**Calculated volume per atom and density of crystals that contain iron**

The table below lists the volume per atom and density of 7 crystals that contain iron, calculated with MACE-MPA-0 in MACE 0.3.16. The mean atomic mass was obtained from the formula and not from the calculations.

\begin{tabular}{lrrr}
\hline
crystal & volume per atom (Å³) & density (g/cm³) & mean atomic mass (u) \\
\hline
Al2FeB6 (C2/m) & 8.118 & 3.97 & 19 \\
Zr2FeB2 (P4/mbm) & 12.636 & 6.83 & 52 \\
FeB (Cmcm) & 7.825 & 7.07 & 33 \\
FeNi (CsCl type) & 11.747 & 8.10 & 57 \\
FeCo (Cmme) & 11.568 & 8.24 & 57 \\
Fe3CoNi8 (Pmmm) & 11.183 & 8.61 & 58 \\
FeNi2Pt (P-6m2) & 12.730 & 12.01 & 92 \\
\hline
\end{tabular}

There is a tendency for the mean atomic mass to increase along with the density: crystals with a higher density mostly have a higher mean atomic mass. One departure from the trend involves FeB and Zr2FeB2: FeB has the higher density of the two (7.07 g/cm³ versus 6.83 g/cm³) but the lower mean atomic mass (33 u versus 52 u). Density equals the mean atomic mass divided by the volume per atom. For Zr2FeB2, the heavier atoms are outweighed by a volume per atom of 12.636 Å³, compared with 7.825 Å³ for FeB, and Zr2FeB2 is therefore the less dense crystal.